# Table of formation energies for crystals that contain lead

The table below lists the formation energies of 14 crystals that contain lead, calculated with PBE in GPAW. Keep in mind that the mean atomic mass comes straight from the formula, not from the calculations.

| crystal | mean atomic mass (u) | formation energy (eV/atom) |
|---|---|---|
| Zn2PbAsP (P4mm) | 89 | -0.029 |
| GaPb (CsCl type) | 138 | 0.057 |
| SnPbO3 (R32) | 75 | -1.297 |
| Zn3Sn2PbP6 (P-4m2) | 69 | -0.149 |
| TaPb2SbO6 (P4/mmm) | 81 | -1.560 |
| Li4InAuPb2 (R-3m) | 94 | -0.340 |
| K2CdPbSbP (Pc) | 92 | -0.277 |
| Sn2Pb2N3F3 (Pmmm) | 75 | -0.512 |
| AlPb2BiO6 (Fm-3m) | 75 | -1.356 |
| PbP (P-3m1) | 119 | 0.038 |
| VPbSe3 (P6_3/mmc) | 99 | -0.418 |
| GePb3C2 (P2_1) | 120 | 1.119 |
| Cd4PbSe5 (Imm2) | 105 | -0.566 |
| Ge5Pb3 (Cm) | 123 | 0.223 |

- In general, where the mean atomic mass is higher, the formation energy is higher too, with some exceptions.
- It does not hold for Cd4PbSe5 and Zn3Sn2PbP6. Here the crystal with the higher mean atomic mass, Cd4PbSe5 (105 u against 69 u), is also the one whose formation energy is lower (-0.566 eV/atom against -0.149 eV/atom).
- VPbSe3 and Zn2PbAsP are a further exception. VPbSe3 has the higher mean atomic mass (99 u against 89 u), yet its formation energy is lower (-0.418 eV/atom against -0.029 eV/atom).
- The formation energy ranges from -1.560 eV/atom for TaPb2SbO6 up to 1.119 eV/atom for GePb3C2.